**Crystals that contain copper and their calculated density, formation energy, minimum optical phonon frequency and volume per atom**

All values of density, formation energy, minimum optical phonon frequency and volume per atom in the table refer to 10 crystals that contain copper and were computed with VASP at the r2SCAN level.

\begin{tabular}{lrrrr}
\hline
crystal & density (g/cm³) & formation energy (eV/atom) & min. optical phonon at Γ (cm⁻¹) & volume per atom (Å³) \\
\hline
ScCuSe2 (I-42d) & 4.558 & -1.1459 & 48.3 & 24.27 \\
AlInCu2O4 (P-3m1) & 5.862 & -1.7311 & 51.1 & 11.79 \\
MgCuP (P4/nmm) & 4.410 & -0.4919 & 100.2 & 14.91 \\
InCu7O4 (C2/m) & 6.063 & -0.5127 & 45.6 & 14.23 \\
CuAgPdBi (F-43m) & 11.224 & 0.0905 & 77.6 & 18.01 \\
La2CuAu (P4/mmm) & 8.754 & -0.4902 & 60.4 & 25.53 \\
ScCuTeS (Pmm2) & 5.126 & -1.1026 & 74.5 & 21.72 \\
Al2Cu (I4/mcm) & 4.524 & -0.1602 & 148.8 & 14.38 \\
ScInCu2O4 (P-3m1) & 5.483 & -1.9846 & 40.9 & 13.28 \\
NbAlCu2 (P4/mmm) & 7.432 & -0.1434 & 147.1 & 13.80 \\
\hline
\end{tabular}

- In general, a higher formation energy goes along with a higher minimum optical phonon frequency in this set.
- Not all pairs follow the trend. For InCu7O4, the formation energy is higher than for AlInCu2O4 (-0.5127 eV/atom against -1.7311 eV/atom), while the minimum optical phonon frequency of InCu7O4 (45.6 cm⁻¹) is lower than that of AlInCu2O4 (51.1 cm⁻¹).
- Averaged over the 3 crystals that contain aluminium, the minimum optical phonon frequency is 115.7 cm⁻¹, compared with 63.9 cm⁻¹ for the others.

The present calculations say nothing about whether all of these crystals can be made, and some have so far been described only on paper.